**Crystals of two elements: elastic constant C13 and elastic constant C33**

The table below lists the elastic constant C13 and elastic constant C33 of 10 crystals of two elements, all calculated with HSE06 in VASP 6.6.1.

| crystal | structure | C13 (GPa) | C33 (GPa) |
|---|---|---|---|
| AlN | wurtzite | 110 | 385 |
| ZnO | wurtzite | 105 | 218 |
| MgS | wurtzite | 43 | 86 |
| InP | wurtzite | 35 | 138 |
| GaN | wurtzite | 92 | 396 |
| Y2O3 | P-3m1 | 99 | 185 |
| ZnS | wurtzite | 42 | 144 |
| CdSe | wurtzite | 36 | 82 |
| CdS | wurtzite | 43 | 95 |
| Bi2O3 | P-3m1 | 100 | 152 |

AlN comes out with the highest elastic constant C13 in the table, 110 GPa, whilst InP has the lowest elastic constant C13, 35 GPa. The data suggest that the elastic constant C33 tends to increase with the elastic constant C13, even if not every crystal follows this. One exception concerns ZnO and GaN. The elastic constant C13 is higher for ZnO (105 GPa) than for GaN (92 GPa), while the elastic constant C33 of ZnO, at 218 GPa, is lower than that of GaN, at 396 GPa.